The table holds 8 crystals of space group I4_1md. It lists their volume per atom and electronic permittivity. VASP was used to compute these with PBEsol.

| crystal | volume per atom (Å³) | electronic relative permittivity |
|---|---|---|
| ZrTiO4 | 11.5 | 6.4 |
| Au2BrCl | 26.1 | 5.7 |
| Ba2S3 | 27.6 | 5.6 |
| TaAlO4 | 10.3 | 4.7 |
| HfSiO4 | 10.1 | 4.4 |
| SnSiO4 | 10.0 | 4.0 |
| SiGeO4 | 8.6 | 3.9 |
| SiCO4 | 9.5 | 3.1 |

The largest volume per atom belongs to Ba2S3, with 27.6 Å³. The smallest belongs to SiGeO4, with 8.6 Å³. The volume per atom mostly grows with the electronic permittivity. A few crystals may break this pattern.

An exception: ZrTiO4 has an electronic permittivity of 6.4, above the 5.6 of Ba2S3. Its volume per atom, 11.5 Å³, is smaller than the 27.6 Å³ of Ba2S3. Among the crystals here, 4 contain silicon. For these, the volume per atom averages 9.6 Å³. For all others it averages 18.9 Å³.